# Point defects in crystals that contain sulfur: change in volume per atom and distance to the site's neighbours

For 9 point defects in crystals that contain sulfur, the change in volume per atom and distance to the site's neighbours were calculated with MACE-MPA-0+D3(BJ), using MACE. The results are given in the following table.

```
crystal,crystal structure,defect,change in volume (%),mean distance to neighbours (Å)
WMo3S8,Pmm2,"N-doped, cell of 24 atoms",-1.185,2.044
Mo4Se3S5,P3m1,"P-doped, cell of 36 atoms",-0.300,2.410
Na6S5O,P3,"Sr-doped, cell of 36 atoms",-0.111,2.416
ZnHgS2,Cm,"Se-doped, cell of 36 atoms",0.881,2.536
GaInSeS,P3m1,12.5% Sb,1.335,2.645
Mo2SeS3,P-3m1,"Te-doped, cell of 36 atoms",1.152,2.685
GaIn3S4,P3m1,"Pb-doped, cell of 32 atoms",0.590,2.686
WSeS,P-6m2,"Bi-doped, cell of 24 atoms",4.362,2.692
W4Se5S3,P3m1,"Bi-doped, cell of 36 atoms",0.898,2.831
```

The change in volume per atom was largest for Bi-doped WSeS, at 4.362 %, and smallest for N-doped WMo3S8, at −1.185 %. On the whole, the change in volume per atom increased with the distance to the site's neighbours, so that crystals with a larger distance to the site's neighbours mostly had a larger change in volume per atom. This did not hold for Pb-doped GaIn3S4 and GaInSeS with 12.5% Sb. The distance to the site's neighbours of Pb-doped GaIn3S4, 2.686 Å, exceeded that of GaInSeS with 12.5% Sb, 2.645 Å, but the change in volume per atom of Pb-doped GaIn3S4 was smaller, at 0.590 % against 1.335 %. A similar distance to the site's neighbours did not imply a similar change in volume per atom: Pb-doped GaIn3S4 and Bi-doped WSeS, with 2.686 Å and 2.692 Å, had a change in volume per atom of 0.590 % and 4.362 % respectively. Averaged over the 5 crystals that contain selenium, the change in volume per atom was 1.489 %, compared with 0.044 % for the remaining crystals.